Below are the density of states near the Fermi level and defect formation energy of 9 carbon interstitials in crystals that contain niobium. None of these values is measured: each was calculated with PBEsol, using VASP.

```
crystal   crystal structure                                                                    defect  DOS within 0.4 eV of the Fermi level (states/eV per atom)  defect formation energy (eV)
Nb                      bcc                                          C interstitial, cell of 33 atoms                                                      1.135                         -0.96
NbMoC2                P-3m1                                          C interstitial, cell of 37 atoms                                                      0.499                          1.12
ScNbSi4              I4/mmm                                          C interstitial, cell of 25 atoms                                                      0.455                          1.17
TaNbMoP3               P3m1  C interstitial, +1% biaxial strain in the (0001) plane, cell of 25 atoms                                                      0.401                          3.37
Nb6C5N                P-31m                                          C interstitial, cell of 37 atoms                                                      0.389                          3.67
Zr3NbC4                R-3m                                          C interstitial, cell of 33 atoms                                                      0.261                          3.77
Nb2CN                  Pmmn                                          C interstitial, cell of 33 atoms                                                      0.388                          4.29
Ti5NbN6                C2/m                                          C interstitial, cell of 37 atoms                                                      0.395                          5.44
TaNb2N3               P-6m2                                          C interstitial, cell of 25 atoms                                                      0.207                          5.83
```

On the whole, the density of states near the Fermi level is lower where the defect formation energy is higher. Compare the C interstitial in Ti5NbN6 with the C interstitial in Zr3NbC4: the C interstitial in Ti5NbN6 has the higher defect formation energy (5.44 eV against 3.77 eV) but the higher density of states near the Fermi level (0.395 states/eV per atom against 0.261 states/eV per atom). Of the crystals in the table, the C interstitial in Nb has the highest density of states near the Fermi level (1.135 states/eV per atom) and the C interstitial in TaNb2N3 the lowest density of states near the Fermi level (0.207 states/eV per atom). The defects considered here carry no charge. Their energies are given for atoms exchanged with the pure elements.